Here you will find calculated values of the volume per atom and formation energy for 7 crystals that contain caesium. The calculations were done with r2SCAN+D4 in VASP.

| crystal | structure | volume per atom (Å³) | formation energy (eV/atom) |
|---|---|---|---|
| Cs3BiBr6 | Fm-3m | 47.29 | -1.699 |
| Cs3SbBr6 | Fm-3m | 46.03 | -1.627 |
| CsKSe | half-Heusler | 44.36 | -1.230 |
| CsKS | half-Heusler | 39.93 | -1.216 |
| CsCN | Amm2 | 25.21 | -0.433 |
| CsNO | Amm2 | 20.69 | -0.304 |
| CsSN | Amm2 | 25.60 | -0.064 |

The formation energy ranges from -1.699 eV/atom for Cs3BiBr6 to -0.064 eV/atom for CsSN. As a general tendency, the volume per atom is smaller where the formation energy is higher. Compare CsSN with CsCN. Although CsSN has the higher formation energy (-0.064 eV/atom, against -0.433 eV/atom for CsCN), its volume per atom of 25.60 Å³ is larger than the 25.21 Å³ of CsCN. The mean formation energy is -0.267 eV/atom for the 3 crystals that contain nitrogen and -1.443 eV/atom for all the others.